### Films that contain hafnium: calculated mean nearest-neighbour distance and density of states near the Fermi level

The table below collects the calculated mean nearest-neighbour distance and density of states near the Fermi level of 12 films that contain hafnium, obtained with LDA in VASP.

| crystal | crystal structure | film | mean nearest-neighbour distance (Å) | DOS within 0.2 eV of the Fermi level (states/eV per atom) |
|---|---|---|---|---|
| Hf2Ta3(001) | C2/m | 8.7 Å | 2.7443 | 1.202 |
| HfTiAg(001) | – | 12 Å, Hf at the surface | 2.8095 | 1.084 |
| Hf2Si(101) | I4/mcm | 6.0 Å | 2.6576 | 0.949 |
| Hf10Ga2Si3(101) | – | 10 Å, Ga at the surface | 2.6825 | 0.795 |
| Hf2Ti3Si5(010) | – | 10 Å, Hf at the surface | 2.6057 | 0.589 |
| ZrHf3N4(100) | Imm2 | 7.8 Å | 2.1354 | 0.563 |
| Zr2HfN3(10-10) | P-3m1 | 5.5 Å | 2.0633 | 0.535 |
| HfTiN2(110) | P4/mmm | 4.3 Å | 2.0893 | 0.518 |
| HfTi2N2O(110) | I4mm | 4.3 Å | 2.0756 | 0.514 |
| Zr2HfB6(11-20) | – | 9 Å, Hf at the surface | 1.9963 | 0.477 |
| HfTiC2(11-20) | R-3m | 7.8 Å | 2.1225 | 0.388 |
| HfC(001) | rock salt | 4.6 Å | 2.1745 | 0.132 |

- The mean nearest-neighbour distance ranges from 1.9963 Å for Zr2HfB6(11-20) to 2.8095 Å for HfTiAg(001).
- Where the density of states near the Fermi level is higher, the mean nearest-neighbour distance is usually larger too.
- An exception appears with Zr2HfN3(10-10) and HfC(001). Although Zr2HfN3(10-10) has the higher density of states near the Fermi level (0.535 states/eV per atom against 0.132 states/eV per atom), its mean nearest-neighbour distance of 2.0633 Å is smaller than the 2.1745 Å of HfC(001).